### Crystals of three elements: degree of spin polarisation near the Fermi level, formation energy and net spin moment per atom

The table lists degree of spin polarisation near the Fermi level, formation energy and net spin moment per atom for 9 crystals of three elements. All values were calculated with LDA in Quantum ESPRESSO 7.5.

| crystal | structure | degree of spin polarisation (%) | formation energy (eV/atom) | net moment per atom (μB) |
|---|---|---|---|---|
| Nb4CrN5 | R-3m | 7 | -1.26 | 0.2 |
| Li2CrSe2 | P-4m2 | 98 | -0.67 | 0.8 |
| MnNiAg2 | P4/mmm | 39 | 0.40 | 1.0 |
| Al2Fe4Co | R-3m | 43 | -0.29 | 1.0 |
| SrRuO3 | cubic perovskite | 8 | -2.15 | 0.2 |
| Co2IBr3 | P-6m2 | 71 | -0.22 | 0.5 |
| Fe5Co3Ni2 | P4/mmm | 70 | 0.06 | 2.0 |
| MnZnTe2 | Pnnm | 48 | 0.03 | 0.7 |
| FeNi2Pt | Pmmm | 51 | -0.07 | 1.1 |

Mean net spin moment per atom: 1.4 μB for the 3 crystals that contain iron, 0.6 μB for the others. Mostly, the formation energy is higher in crystals whose net spin moment per atom is larger. Al2Fe4Co and MnZnTe2 go against this. Al2Fe4Co has the larger net spin moment per atom (1.0 μB against 0.7 μB), yet its formation energy is lower: -0.29 eV/atom against 0.03 eV/atom.